This table lists 10 films that contain ruthenium with their density of states near the Fermi level and work function. All values were calculated with r2SCAN in the unnamed plane-wave code. These calculations start from structures that had already been relaxed with PBEsol.

| crystal | crystal structure | film | DOS within 0.2 eV of the Fermi level (states/eV per atom) | work function (eV) |
|---|---|---|---|---|
| Ga4Ru3(001) | C2/m | 14.3 Å | 0.747 | 4.3 |
| Al6Ni5Ru5Si4(110) | – | 10 Å, Si at the surface | 0.252 | 4.9 |
| NiRu(110) | P4/mmm | 10.9 Å | 1.364 | 4.9 |
| Mn2PtRuP2(100) | Pmn2_1 | 5.4 Å | 0.562 | 4.6 |
| YRu2Si2(100) | I4/mmm | 6.2 Å | 0.618 | 4.4 |
| Fe3Ni5Ru2(101) | – | 10 Å, Ru at the surface | 0.634 | 5.2 |
| Al2NiRu(110) | P4/mmm | 4.2 Å | 0.740 | 4.8 |
| Ni5Ru2W3(110) | – | 9 Å, Ru at the surface | 0.983 | 4.7 |
| Ni2RuSi6(001) | Immm | 17.4 Å | 0.291 | 5.1 |
| LiIn2Ru(110) | Heusler | 11.4 Å | 0.529 | 4.2 |

Of all entries, Fe3Ni5Ru2(101) has the largest work function (5.2 eV) and LiIn2Ru(110) the smallest (4.2 eV). Between work function and density of states near the Fermi level there is no evident trend across the listed crystals.